Listed here are 8 crystals that contain hafnium together with their shear modulus and transverse speed of sound. The values were computed with PBEsol in SIESTA.

| crystal | shear modulus (GPa) | transverse speed of sound (km/s) |
|---|---|---|
| ZrHfN2 (P4/mmm) | 166.60 | 4.0 |
| SrHfO3 (cubic perovskite) | 107.26 | 3.8 |
| HfPbO3 (cubic perovskite) | 96.94 | 3.1 |
| HfSe (NiAs type) | 92.85 | 2.9 |
| HfAlAu (half-Heusler) | 65.77 | 2.4 |
| HfZn3AlGa2 (C2/m) | 51.99 | 2.7 |
| HfSnS4 (Imma) | 26.72 | 2.3 |
| HfNbO4 (I-4m2) | 23.75 | 1.9 |

Of all entries, ZrHfN2 has the highest shear modulus (166.60 GPa) and HfNbO4 the lowest (23.75 GPa). In general, the shear modulus is higher where the transverse speed of sound is higher. Against the tendency, HfZn3AlGa2 shows a higher transverse speed of sound than HfAlAu (2.7 km/s against 2.4 km/s) together with a lower shear modulus (51.99 GPa against 65.77 GPa).